### Crystals that contain strontium and their calculated band gaps

Below are the band gaps of 17 crystals that contain strontium. They were calculated with HSE06@PBE. The program was GPAW. All structures had already been relaxed with PBE+D3(BJ). This is a different method from the one used for the values. The mean atomic mass is fixed by the composition. It was not calculated.

| crystal | structure | mean atomic mass (u) | band gap (eV) |
|---|---|---|---|
| SrPbPI | Pmm2 | 113.17 | 0.608 |
| SrPbAsI | Pmm2 | 124.16 | 0.645 |
| SrPbAsBr | Pmm2 | 112.41 | 0.772 |
| SrHgPBr | Pmm2 | 99.77 | 0.937 |
| SrBiS2F | P4/nmm | 75.94 | 1.248 |
| Na4SrTe2F2 | P4/mmm | 52.53 | 1.404 |
| SrSbSe3 | R-3 | 89.26 | 1.945 |
| SrZrI2O2 | P4mm | 77.44 | 2.259 |
| Na4SrSe2F2 | P4/mmm | 41.72 | 2.290 |
| Na4SrS2F2 | P4/mmm | 31.30 | 2.691 |
| SrPbI2Br2 | C2/m | 118.07 | 3.442 |
| SrHI | P4/nmm | 71.84 | 4.112 |
| Sr2I3Br | P3m1 | 105.97 | 4.811 |
| SrHBr | P4/nmm | 56.18 | 4.835 |
| SrHCl | P4/nmm | 41.36 | 5.088 |
| SrH4O3 | Pmc2_1 | 17.46 | 6.245 |
| SrCaF4 | P4/nmm | 33.95 | 7.544 |

Crystals with a larger band gap mostly have a lower mean atomic mass. Compare Sr2I3Br with Na4SrTe2F2. The band gap is larger for Sr2I3Br (4.811 eV against 1.404 eV). The mean atomic mass is higher for Sr2I3Br (105.97 u against 52.53 u). This runs against the tendency. Sr2I3Br has a band gap of 4.811 eV, close to the 4.835 eV of SrHBr. Its mean atomic mass of 105.97 u is clearly apart from the 56.18 u of SrHBr. Consider the 4 crystals that contain hydrogen. Their band gap has a mean of 5.070 eV. The other crystals have a mean band gap of 2.354 eV.